### Screening of films with (0001) faces by work function and mean nearest-neighbour distance

Using CP2K 2026.2 with PBEsol, we computed the work function and mean nearest-neighbour distance for a set of 16 films with (0001) faces, listed in the table that follows.

| crystal | crystal structure | film | work function (eV) | mean nearest-neighbour distance (Å) |
|---|---|---|---|---|
| Rh2S3(0001) | R-3c | 5.3 Å | 5.11 | 2.22 |
| GeSnCl(0001) | – | 7 Å, H-capped, Cl at the surface | 6.28 | 2.40 |
| GeSnBr(0001) | – | 7 Å, H-capped, Br at the surface | 5.67 | 2.50 |
| TaVGe4(0001) | – | 9 Å, V at the surface | 4.65 | 2.58 |
| TaWGe4(0001) | – | 9 Å, W at the surface | 4.79 | 2.59 |
| Ru(0001) | hcp | 12.9 Å | 5.25 | 2.60 |
| RuMo(0001) | – | 9 Å, Mo at the surface | 5.18 | 2.63 |
| TaNbGe4(0001) | – | 9 Å, Nb at the surface | 4.47 | 2.64 |
| Ti(0001) | P6/mmm | 10.4 Å | 3.42 | 2.68 |
| LuAl3(0001) | P6_3/mmc | 6.9 Å | 3.91 | 2.80 |
| AlIn2Ag2(0001) | – | 12 Å, Al at the surface | 4.32 | 2.80 |
| In2Ag2Sn(0001) | – | 12 Å, Sn at the surface | 4.02 | 2.85 |
| Te(0001) | P3_121 | 9.9 Å | 4.51 | 2.86 |
| In3Ag2(0001) | – | 12 Å, In at the surface | 4.11 | 2.88 |
| Hf(0001) | hcp | 15.0 Å | 4.43 | 3.01 |
| In3Cd(0001) | P6_3/mmc | 8.1 Å | 4.00 | 3.26 |

The largest work function belongs to GeSnCl(0001) and the smallest work function to Ti(0001), with 6.28 eV and 3.42 eV respectively. The mean nearest-neighbour distance and the work function pull in opposite directions. A larger mean nearest-neighbour distance usually means a smaller work function. An exception to this trend shows up with Hf(0001) and Ti(0001). Although Hf(0001) has the larger mean nearest-neighbour distance of the two (3.01 Å against 2.68 Å), its work function is larger, at 4.43 eV against 3.42 eV. The same happens with RuMo(0001) and TaVGe4(0001). Although RuMo(0001) has the larger mean nearest-neighbour distance of the two (2.63 Å versus 2.58 Å), its work function is larger, with 5.18 eV for RuMo(0001) against 4.65 eV for TaVGe4(0001). For the 3 entries that contain tin, the mean work function comes to 5.32 eV, while the remaining crystals average 4.47 eV.